**Table of density, lattice parameter a and formation energy for crystals of space group Imm2 that contain selenium**

With PBE in SIESTA 5.4.2, the density, lattice parameter a and formation energy were calculated for 8 crystals of space group Imm2 that contain selenium, and the table collects the results.

| crystal | density (g/cm³) | a (Å) | formation energy (eV/atom) |
|---|---|---|---|
| Zn5TeSe3S | 5.03 | 4.09 | -0.633 |
| Zn2Hg3Te4Se | 6.92 | 4.48 | -0.308 |
| Mg2Hg3Te4Se | 6.07 | 4.59 | -0.509 |
| Cd5TeSe3S | 5.35 | 4.40 | -0.550 |
| Hg5TeSe3S | 7.73 | 4.41 | -0.339 |
| Cd5SeS4 | 4.75 | 4.24 | -0.669 |
| Cd2Hg3Te4Se | 6.83 | 4.60 | -0.301 |
| GeBi2Te3Se | 6.53 | 6.15 | -0.095 |

As a tendency, crystals whose formation energy is higher also have a larger lattice parameter a. The tendency does not hold for Zn5TeSe3S and Cd5SeS4: the formation energy of Zn5TeSe3S is higher (-0.633 eV/atom against -0.669 eV/atom), but its lattice parameter a, 4.09 Å, is smaller than that of Cd5SeS4, 4.24 Å. The mean formation energy is -0.548 eV/atom for the 4 crystals that contain sulfur and -0.303 eV/atom for all others. The series Zn5TeSe3S -0.633 eV/atom, Cd5TeSe3S -0.550 eV/atom, Hg5TeSe3S -0.339 eV/atom changes one element down a group, and the formation energy increases at each step.